Calculations with PET-MAD-S 1.6, run in UPET, supply the mean nearest-neighbour distance and surface energy of the 9 films that contain vanadium in the table.

| crystal | crystal structure | film | mean nearest-neighbour distance (Å) | surface energy (J/m²) |
|---|---|---|---|---|
| Ta2V3CN4(110) | I4/mmm | 6.3 Å | 2.0174 | 1.111 |
| V2SiS2N2(11-20) | P-6m2 | 6.0 Å | 1.9507 | 1.540 |
| V2Ga5(100) | P4/mbm | 13.3 Å | 2.5730 | 1.832 |
| TiVSi3Ge(100) | C2 | 6.2 Å | 2.4772 | 1.920 |
| V2Al5(100) | P4/mbm | 4.5 Å | 2.5677 | 2.157 |
| VWN2(11-20) | P-6m2 | 4.2 Å | 2.0164 | 3.029 |
| VCoSi(100) | Pnma | 8.9 Å | 2.3059 | 3.486 |
| VMn(110) | CsCl type | 8.0 Å | 2.4062 | 3.544 |
| VB(110) | rock salt | 7.6 Å | 2.0957 | 3.979 |

V2Ga5(100) has the largest mean nearest-neighbour distance in the table, 2.5730 Å, and V2SiS2N2(11-20) the smallest, 1.9507 Å. We find no clear connection between the mean nearest-neighbour distance and the surface energy among these crystals. For Ta2V3CN4(110) the mean nearest-neighbour distance is 2.0174 Å and for VWN2(11-20) it is 2.0164 Å, almost the same, but the surface energy reaches 1.111 J/m² and 3.029 J/m² respectively.